## Band gaps across crystals that contain zinc

This entry collects band gaps of 10 crystals that contain zinc. We calculated everything with PBE, using GPAW. The structures used here were relaxed with r2SCAN first. Mean atomic mass comes straight from the formula, not from the calculations.

```
crystal        structure  band gap (eV)  mean atomic mass (u)
HgZnTe2             R-3m           0.00                 130.3
ZnCdTe2           P4/mmm           0.00                 108.2
ZnCdTe2             R-3m           0.00                 108.2
ZnTe           rock salt           0.00                  96.5
Zn6Te5Se              C2           1.19                  92.4
ZnCdSe2             P3m1           0.72                  83.9
Zn2BeCdTe2Se2       Cmm2           1.20                  83.2
ZnGeAs2              R3m           0.00                  72.0
CaZn2As2           P-3m1           0.48                  64.1
ZnF2              P6_222           4.14                  34.5
```

There is a general tendency for a higher mean atomic mass to come with a smaller band gap. Compare Zn6Te5Se with ZnGeAs2: mean atomic mass is 92.4 u and 72.0 u, band gap is 1.19 eV and 0.00 eV. So Zn6Te5Se has the higher mean atomic mass but the larger band gap.